The table below lists the lattice parameter b, lattice parameter c and density of 6 crystals of space group P2/m that contain gold. All values were calculated with PBEsol in the unnamed code.

| crystal | b (Å) | c (Å) | density (g/cm³) |
|---|---|---|---|
| CaCuAuSn2 | 4.3282 | 10.48 | 7.977 |
| Ni2CuAuSn4 | 4.0549 | 7.03 | 9.621 |
| In4Cu7Au | 4.3465 | 7.66 | 10.174 |
| In4Ni7Au | 4.2169 | 7.49 | 10.659 |
| In4Co7Au | 4.2157 | 7.46 | 10.703 |
| CuAuPd | 2.8952 | 6.62 | 14.041 |

The crystal with the largest lattice parameter c is CaCuAuSn2 (10.48 Å), and the one with the smallest lattice parameter c is CuAuPd (6.62 Å). Comparing any two crystals in the table, the one with the larger lattice parameter b will usually have the larger lattice parameter c too. This is a general pattern rather than a rule without exceptions. We can see an exception when we compare In4Cu7Au with CaCuAuSn2. In4Cu7Au has the larger lattice parameter b (4.3465 Å against 4.3282 Å), and yet its lattice parameter c of 7.66 Å is smaller than the 10.48 Å of CaCuAuSn2. Looking only at the lattice parameter b, we could hardly tell CaCuAuSn2 (4.3282 Å) from In4Cu7Au (4.3465 Å). Their lattice parameter c, however, is clearly different, with 10.48 Å for CaCuAuSn2 and 7.66 Å for In4Cu7Au.